Calculations with PBEsol, performed in GPAW 26.7.0, provide the minimum direct gaps of 12 crystals of space group Pnma that contain oxygen, which are shown in the table. The crystal structures were relaxed beforehand with a different method, PBE. The mean atomic mass needs no calculation, since it is determined by the formula of each crystal.

| crystal | minimum direct gap (eV) | mean atomic mass (u) |
|---|---|---|
| AlHO2 | 5.5 | 15.00 |
| BeAl2O4 | 6.0 | 18.14 |
| ScHO2 | 4.6 | 19.49 |
| Li3AsO4 | 4.1 | 19.97 |
| Na2O | 1.7 | 20.66 |
| TiO2 | 3.0 | 26.62 |
| LiNbO3 | 2.2 | 29.57 |
| CdAl2O4 | 2.3 | 32.91 |
| ZnSnO3 | 1.0 | 46.42 |
| PbCO3 | 3.3 | 53.44 |
| CdSnO3 | 0.6 | 55.82 |
| InBiO3 | 2.3 | 74.36 |

In general, the minimum direct gap is smaller where the mean atomic mass is higher, with some exceptions. The comparison of PbCO3 with Na2O runs against this pattern. Although PbCO3 has a higher mean atomic mass (53.44 u versus 20.66 u), its minimum direct gap of 3.3 eV is larger than that of Na2O (1.7 eV). Among the crystals in the table, BeAl2O4 has the largest minimum direct gap, at 6.0 eV, and CdSnO3 the smallest, at 0.6 eV.